**Table of densities of states near the Fermi level for crystals of space group P4/mmm**

For 7 crystals of space group P4/mmm, the table gives the densities of states near the Fermi level as calculated with WC+SOC in FLEUR MaX-R8.1. The geometries come from an earlier relaxation with PBEsol. Mean atomic masses are given by the formula of each crystal and are not calculated results.

| crystal | mean atomic mass (u) | DOS within 0.2 eV of the Fermi level (states/eV per atom) |
|---|---|---|
| TaMoC2 | 75 | 0.45 |
| TaNbC2 | 74 | 0.33 |
| ZrTaC2 | 74 | 0.29 |
| TaVC2 | 64 | 0.49 |
| CoPtSi4 | 61 | 0.22 |
| CoPdSi4 | 46 | 0.22 |
| CoNiSi4 | 38 | 0.19 |

Of the crystals in the table, TaVC2 has the highest density of states near the Fermi level, 0.49 states/eV per atom, and CoNiSi4 the lowest density of states near the Fermi level, 0.19 states/eV per atom. Crystals with a higher density of states near the Fermi level tend to have a higher mean atomic mass as well, though not without exception.

Compare TaVC2 and TaNbC2: the first has the higher density of states near the Fermi level, 0.49 states/eV per atom against 0.33 states/eV per atom, but its mean atomic mass is lower, 64 u against 74 u. A mean density of states near the Fermi level of 0.39 states/eV per atom is found for the 4 crystals that contain tantalum, compared with 0.21 states/eV per atom for the rest.